This table covers 13 point defects in crystals that contain aluminium. It shows the outward shift of the neighbours and maximum shift of a host atom of each. The values were computed with PET-MAD-S 1.6, using UPET 0.3.1.

| crystal | crystal structure | defect | mean outward shift of neighbours (Å) | max. shift of a host atom (Å) |
|---|---|---|---|---|
| Al3NiCuIr | P4mm | Al-on-Ni antisite, cell of 24 atoms | 0.10 | 0.17 |
| Al4CuRu | P4/mmm | Al-on-Cu antisite, +0.75% biaxial strain in the (001) plane, cell of 24 atoms | 0.12 | 0.12 |
| TaAl2C2 | P6_3/mmc | Al-on-Ta antisite, cell of 40 atoms | −0.04 | 0.05 |
| AlInSbAs | R3m | In-on-Al antisite, cell of 28 atoms | 0.14 | 0.16 |
| AlGa5As6 | Cm | As-on-Ga antisite (site 2 of 5), cell of 24 atoms | 0.09 | 0.12 |
| TiNbAl6 | Cmmm | Nb-on-Ti antisite, cell of 48 atoms | 0.01 | 0.01 |
| Al4Ga4Sb5As3 | Cm | As-on-Al antisite (site 1 of 4), cell of 32 atoms | 0.09 | 0.11 |
| AlIr | R-3m | Al-on-Ir antisite, cell of 32 atoms | 0.02 | 0.09 |
| AlGa3P4 | Pmm2 | Al-on-Ga antisite (site 2 of 2), cell of 32 atoms | 0.00 | 0.00 |
| TaAl6W | P4/mmm | Ta vacancy, cell of 31 atoms | −0.03 | 0.13 |
| GaAl3As4 | P2/m | Al-on-As antisite (next to 5 Al and 1 Ga), cell of 32 atoms | 0.12 | 0.32 |
| Al2GaAs3 | C2/m | As-on-Al antisite, cell of 30 atoms | 0.07 | 0.20 |
| Ti2AlCu | Pmmm | Ti-on-Al antisite, cell of 32 atoms | 0.01 | 0.06 |

Crystals with a larger maximum shift of a host atom mostly have a larger outward shift of the neighbours as well. This is a tendency, not a strict rule. Compare the As-on-Al antisite in Al2GaAs3 with the Al-on-Cu antisite in Al4CuRu. The maximum shift of a host atom is larger for the As-on-Al antisite in Al2GaAs3, at 0.20 Å against 0.12 Å. The outward shift of the neighbours of the As-on-Al antisite in Al2GaAs3, 0.07 Å, is nevertheless smaller than that of the Al-on-Cu antisite in Al4CuRu, 0.12 Å. Another exception follows from the Ta vacancy in TaAl6W and the Al-on-Ir antisite in AlIr. For the Ta vacancy in TaAl6W, the maximum shift of a host atom is 0.13 Å. For the Al-on-Ir antisite in AlIr, it is 0.09 Å. So the Ta vacancy in TaAl6W has the larger maximum shift of a host atom. The outward shift of the neighbours of the Ta vacancy in TaAl6W, however, is smaller: −0.03 Å against 0.02 Å. Consider the 5 crystals that contain arsenic. On average their outward shift of the neighbours is 0.10 Å. The other crystals average 0.02 Å.